Mean nearest-neighbour distance and density of crystals of three elements

Computed with PBEsol (VASP 6.6.1): mean nearest-neighbour distance and density for 8 crystals of three elements. Mean atomic masses are from the formulas, not from the runs.

\begin{tabular}{lrrr}
\hline
crystal & mean atomic mass (u) & mean nearest-neighbour distance (Å) & density (g/cm³) \\
\hline
Pb2TeS (P3m1) & 144 & 3.0301 & 8.0 \\
MgCdSe2 (Amm2) & 74 & 2.5894 & 4.5 \\
TaAl4W (P4/mmm) & 79 & 2.7025 & 8.4 \\
TiCdBi2 (R3m) & 145 & 2.8488 & 8.6 \\
SnPb3Se4 (Pmm2) & 132 & 2.9693 & 7.9 \\
CaLiSn (P6\_3/mmc) & 55 & 3.0968 & 3.6 \\
GaIn3N4 (Cm) & 59 & 2.0491 & 6.8 \\
Sc5GaN6 (C2/m) & 32 & 2.2030 & 4.8 \\
\hline
\end{tabular}

The density and the mean atomic mass tend to move together: higher density, higher mean atomic mass. Compare TaAl4W and Pb2TeS: the density of TaAl4W is higher (8.4 g/cm³ against 8.0 g/cm³), while its mean atomic mass is lower (79 u against 144 u).

Density is mean atomic mass over volume per atom. The volume per atom is 29.9 Å³ for Pb2TeS and 15.6 Å³ for TaAl4W, and that difference is large enough to make Pb2TeS less dense despite its heavier atoms. The density ranges from 3.6 g/cm³ for CaLiSn to 8.6 g/cm³ for TiCdBi2.